## Zinc-doped crystals: change in volume per atom, substitution energy and distance to the site's neighbours

This table gathers the change in volume per atom, substitution energy and distance to the site's neighbours of 18 zinc-doped crystals, all computed at the SevenNet-l3i5 level with SevenNet 0.13.0.

| crystal | crystal structure | defect | change in volume (%) | substitution energy (eV) | mean distance to neighbours (Å) |
|---|---|---|---|---|---|
| Ag4Br3Cl | Pm-3m | Zn-doped, cell of 32 atoms | 1.5 | −0.7 | 2.626 |
| Li | hcp | Zn-doped, cell of 36 atoms | −2.5 | −0.5 | 2.916 |
| Co | fcc | Zn-doped, cell of 27 atoms | 0.9 | −0.3 | 2.539 |
| Ag2Au7 | P-31m | Zn-doped, cell of 27 atoms | −0.8 | −0.3 | 2.893 |
| Al7Ga | Cmmm | Zn-doped, cell of 32 atoms | −0.5 | −0.1 | 2.865 |
| CdS | rock salt | Zn-doped, cell of 32 atoms | −0.2 | 0.1 | 2.716 |
| GaAs | I-4m2 | Zn-doped, −3% biaxial strain in the (001) plane, cell of 32 atoms | 0.0 | 0.2 | 2.440 |
| Al2Ir | P4/mmm | Zn-doped, cell of 24 atoms | −0.1 | 0.3 | 2.801 |
| Al4Ga3P7 | R3m | Zn-doped, cell of 42 atoms | −0.3 | 0.4 | 2.390 |
| InPbTe2 | R-3m | Zn-doped, cell of 28 atoms | −1.6 | 0.4 | 2.976 |
| BaSi2 | Pnma | Zn-doped, cell of 48 atoms | 0.0 | 0.8 | 2.588 |
| Al3Cu2 | P-3m1 | Zn-doped, cell of 30 atoms | 1.3 | 0.8 | 2.698 |
| VAl2Fe4W | P4/mmm | Zn-doped, cell of 32 atoms | 0.8 | 0.8 | 2.589 |
| LiCl | rock salt | Zn-doped, cell of 54 atoms | −0.8 | 2.1 | 2.496 |
| MnB2 | P6/mmm | Zn-doped, cell of 24 atoms | 3.2 | 2.1 | 2.358 |
| Al2O3 | R-3c | Zn-doped, cell of 40 atoms | 1.5 | 5.5 | 2.084 |
| Al4Bi2O9 | Pbam | Zn-doped, cell of 30 atoms | 3.5 | 5.6 | 2.102 |
| AlBO3 | R-3c | Zn-doped, cell of 40 atoms | 3.1 | 5.9 | 1.799 |

A larger change in volume per atom usually goes along with a smaller distance to the site's neighbours, although the pattern is not strict. One departure from the rule concerns Zn-doped Al3Cu2 and Zn-doped Al4Ga3P7. Although Zn-doped Al3Cu2 has the larger change in volume per atom (1.3 %, compared with −0.3 %), its distance to the site's neighbours of 2.698 Å is larger than the 2.390 Å of Zn-doped Al4Ga3P7. Zn-doped Ag4Br3Cl and Zn-doped GaAs form another exception: Zn-doped Ag4Br3Cl has the larger change in volume per atom (1.5 % against 0.0 %), yet its distance to the site's neighbours of 2.626 Å is larger than the 2.440 Å of Zn-doped GaAs. The 3 crystals that contain oxygen have a mean change in volume per atom of 2.7 %, the others one of 0.1 %. The spread in change in volume per atom is bounded by Zn-doped Li, at −2.5 %, and Zn-doped Al4Bi2O9, at 3.5 %.

Only neutral defects are treated, and the energies assume that atoms are exchanged with the pure elements.